Calculations with SevenNet-l3i5, performed in SevenNet, provide the elastic constant C11 and transverse speed of sound of 13 crystals that contain oxygen, which are shown in the table.

| crystal | C11 (GPa) | transverse speed of sound (km/s) |
|---|---|---|
| HfNbO4 (I4_1md) | 398 | 3.06 |
| YTaSi2O8 (I-4m2) | 379 | 4.02 |
| LuSc2AlO6 (R3) | 311 | 3.75 |
| Ba2HfNbO6 (P4/mmm) | 299 | 3.34 |
| BaSr2HfTi2O9 (P-3m1) | 288 | 3.92 |
| LiLaRu2O6 (P4/mmm) | 256 | 2.28 |
| Li2NbPO6 (R3) | 230 | 3.13 |
| ScInO3 (P3m1) | 227 | 2.24 |
| MgAl4SnO8 (F-43m) | 219 | 2.69 |
| Gd8Se3SO8 (P-3m1) | 164 | 2.55 |
| EuAgO2 (R-3m) | 125 | 1.83 |
| Sr2CdSi2O7 (P-42_1m) | 121 | 2.63 |
| La3ScO (Pm-3m) | 94 | 1.79 |

Of all the entries, La3ScO shows the lowest elastic constant C11 and HfNbO4 the highest, with values of 94 GPa and 398 GPa respectively. As a rule, though not without exceptions, the crystals whose elastic constant C11 is higher are also those whose transverse speed of sound is higher. A case that does not fit is that of HfNbO4 and BaSr2HfTi2O9. The elastic constant C11 is 398 GPa for HfNbO4 and 288 GPa for BaSr2HfTi2O9, and the transverse speed of sound is 3.06 km/s and 3.92 km/s, so the crystal with the higher elastic constant C11 here has the lower transverse speed of sound.